# Table of band gaps for crystals of space group Immm

For 7 crystals of space group Immm, the band gaps were calculated with PW91 in FLEUR and are given in the table. All crystal structures had previously been relaxed using PBEsol. The mean atomic mass is not a result of the calculations but follows from the formula. With PW91, calculated band gaps are usually too small compared with measurement.

| crystal | mean atomic mass (u) | band gap (eV) |
|---|---|---|
| Si3GeO8 | 24 | 3.9 |
| SiGe3O8 | 31 | 2.3 |
| HfGe3O8 | 44 | 1.7 |
| Sc3Al2N5 | 26 | 0.6 |
| YIn2N3 | 60 | 0.5 |
| MnFeNi5Pt | 75 | 0.0 |
| Zr2NbO6 | 41 | 0.0 |

- Averaged over the 3 crystals that contain germanium, the band gap is 2.6 eV. The remaining crystals average 0.3 eV.
- In general, the band gap is smaller where the mean atomic mass is higher.
- YIn2N3 has a higher mean atomic mass than Zr2NbO6, 60 u against 41 u. Its band gap is nevertheless larger, 0.5 eV against 0.0 eV.